### Calculated formation energies for crystals that contain hafnium

For 11 crystals that contain hafnium, formation energies were computed with PBEsol, using Quantum ESPRESSO, and are collected below. For reference, the mean atomic mass is read off the formula rather than calculated.

| crystal | structure | formation energy (eV/atom) | mean atomic mass (u) |
|---|---|---|---|
| ZrHf2C2N | C2/m | −1.37 | 81 |
| ZrHf2W3N6 | P-6 | −1.25 | 90 |
| Zr2HfS6 | P-3m1 | −1.39 | 61 |
| ZrHfTi2O8 | Pm | −3.32 | 41 |
| Zr7HfO16 | P1 | −3.54 | 45 |
| Hf2NbVO8 | Cmm2 | −3.05 | 52 |
| Zr4HfV2N7 | Cm | −1.69 | 53 |
| ZrHf2TiO8 | P-42m | −3.48 | 52 |
| Zr3Hf2O10 | R-3m | −3.54 | 53 |
| Hf2TaN3 | P-6m2 | −1.47 | 97 |
| KScHf2O6 | Amm2 | −3.18 | 54 |

- Those that contain oxygen, 6 in number, average a formation energy of −3.35 eV/atom. For the other crystals the mean is −1.43 eV/atom.
- As a rule, though with exceptions, the mean atomic mass is higher in crystals whose formation energy is higher.
- Compared with Zr3Hf2O10, ZrHfTi2O8 has a higher formation energy, −3.32 eV/atom against −3.54 eV/atom, and nevertheless a lower mean atomic mass, 41 u against 53 u.